### A survey of mean nearest-neighbour distance, surface energy, minimum direct gap and ionisation energy in films with (100) faces

Here we compare 13 films with (100) faces in terms of their mean nearest-neighbour distance, surface energy, minimum direct gap and ionisation energy. The values were computed with PBE, using SIESTA.

```
crystal	crystal structure	film	mean nearest-neighbour distance (Å)	surface energy (J/m²)	minimum direct gap (eV)	ionisation energy (eV)
InTe(100)	I4/mcm	12.9 Å	3.0427	0.155	0.463	4.850
AlGa2Sb2As(100)	Imm2	8.6 Å	2.5966	0.528	0.580	4.566
In3Sb2As(100)	I-4m2	9.2 Å	2.7858	0.388	0.637	4.518
Al2GaAs3(100)	I-4m2	6.0 Å	2.4869	0.747	0.692	5.132
SnSiO4(100)	P-42_1m	8.9 Å	1.8216	0.893	1.375	7.349
Cd4HgS5(100)	I-4m2	6.3 Å	2.5255	0.421	1.688	5.649
HfTiO4(100)	P-42_1m	7.1 Å	1.9185	1.015	2.527	7.353
HfO2(100)	P4_2/nmc	5.4 Å	2.0680	1.798	2.707	4.711
AlGaO3(100)	C2/m	5.9 Å	1.8327	0.537	2.907	7.255
Na5Br4Cl(100)	I4/mmm	6.3 Å	2.9142	0.339	3.436	5.314
ZrO2(100)	P4_2/mnm	9.7 Å	2.0229	1.111	3.798	7.243
ScAlO3(100)	C2/m	12.5 Å	1.8466	0.614	4.335	6.401
KClO3(100)	Pnma	20.7 Å	1.8031	0.115	5.061	6.440
```

Crystals with a larger mean nearest-neighbour distance mostly show a lower ionisation energy, even if a few do not follow this pattern. One exception is HfTiO4(100): its mean nearest-neighbour distance of 1.9185 Å is larger than that of KClO3(100) (1.8031 Å), but its ionisation energy, 7.353 eV, is higher than the 6.440 eV of KClO3(100). The pair of Na5Br4Cl(100) and HfO2(100) also runs against the trend. The mean nearest-neighbour distance of Na5Br4Cl(100) is larger, at 2.9142 Å compared with 2.0680 Å for HfO2(100), but its ionisation energy of 5.314 eV is higher than the 4.711 eV found for HfO2(100). Of the crystals in the table, InTe(100) has the largest mean nearest-neighbour distance, at 3.0427 Å, and KClO3(100) the smallest, at 1.8031 Å.